For 12 point defects in crystals that contain tungsten, we calculated the change in volume per atom and distance to the site's neighbours using PET-OMat-S as implemented in UPET 0.3.1, and the results are collected here.

<table>
<tr><th>crystal</th><th>crystal structure</th><th>defect</th><th>change in volume (%)</th><th>mean distance to neighbours (Å)</th></tr>
<tr><td>W2As3</td><td>C2/m</td><td>16.7% Si</td><td>−1.71</td><td>2.5574</td></tr>
<tr><td>TaWMo3P5</td><td>P3m1</td><td>C-doped, cell of 40 atoms</td><td>−1.26</td><td>2.3650</td></tr>
<tr><td>Ti3WC4</td><td>R-3m</td><td>8.33% V</td><td>−0.64</td><td>2.1356</td></tr>
<tr><td>W2B</td><td>I4/mcm</td><td>6.25% Re, −2% biaxial strain in the (001) plane</td><td>−0.20</td><td>2.7475</td></tr>
<tr><td>TaW</td><td>Cmmm</td><td>6.25% Mo</td><td>−0.07</td><td>2.8031</td></tr>
<tr><td>Ta2W2Si7Ge</td><td>Cm</td><td>Al-doped, cell of 48 atoms</td><td>0.04</td><td>2.6917</td></tr>
<tr><td>WMoN2</td><td>Pmc2_1</td><td>25% Ta</td><td>0.66</td><td>2.2071</td></tr>
<tr><td>WMoO6</td><td>Amm2</td><td>Nb-doped, cell of 32 atoms</td><td>0.83</td><td>1.9208</td></tr>
<tr><td>W5Mo</td><td>Cmmm</td><td>10% Ta</td><td>0.90</td><td>2.7855</td></tr>
<tr><td>WMoN</td><td>I4_1md</td><td>10% B</td><td>1.00</td><td>2.1439</td></tr>
<tr><td>W3MoB8</td><td>P3m1</td><td>8.33% Zr</td><td>1.00</td><td>2.4019</td></tr>
<tr><td>Hf3Al2WC2</td><td>P3m1</td><td>Si-doped, cell of 32 atoms</td><td>3.43</td><td>2.4264</td></tr>
</table>

Here the change in volume per atom and the distance to the site's neighbours appear largely unrelated. TaW with 6.25% Mo shows the largest distance to the site's neighbours in the table, at 2.8031 Å, while Nb-doped WMoO6 shows the smallest, at 1.9208 Å. For the 6 crystals that contain molybdenum, the distance to the site's neighbours averages 2.3040 Å. The other crystals average 2.5603 Å.